Each of the 9 films with (110) faces in the table has its surface energy and mean nearest-neighbour distance from a calculation with PET-OMat-S, run in UPET 0.3.1.

\begin{tabular}{lrrrr}
\hline
crystal & crystal structure & film & surface energy (J/m²) & mean nearest-neighbour distance (Å) \\
\hline
AuSn(110) & P4/mmm & 19.5 Å & 0.39 & 3.037 \\
TiN(110) & rock salt & 5.9 Å & 2.68 & 2.005 \\
Ti3Sn(110) & Fm-3m & 9.2 Å & 1.28 & 2.786 \\
Co(110) & fcc & 6.1 Å & 2.51 & 2.390 \\
LaGaSb2(110) & C222\_1 & 8.5 Å & 0.74 & 2.882 \\
MoAs2(110) & C2/m & 9.1 Å & 1.05 & 2.554 \\
Nb2Mo3(110) & C2/m & 12.7 Å & 2.73 & 2.692 \\
Al5Ni2PtRu2(110) & P4/mmm & 8.5 Å & 1.62 & 2.512 \\
FeCoB(110) & Fmmm & 7.2 Å & 2.63 & 2.023 \\
\hline
\end{tabular}

The surface energy and the mean nearest-neighbour distance tend to move in opposite directions: a higher surface energy usually comes with a smaller mean nearest-neighbour distance. Compare Nb2Mo3(110) with Co(110): a higher surface energy for Nb2Mo3(110) (2.73 J/m² against 2.51 J/m²) comes with a larger mean nearest-neighbour distance (2.692 Å against 2.390 Å). For TiN(110) and Nb2Mo3(110), the surface energies almost match at 2.68 J/m² and 2.73 J/m², yet the mean nearest-neighbour distances are clearly apart, 2.005 Å against 2.692 Å. Nb2Mo3(110) has the highest surface energy in the table, 2.73 J/m², and AuSn(110) has the lowest, at 0.39 J/m².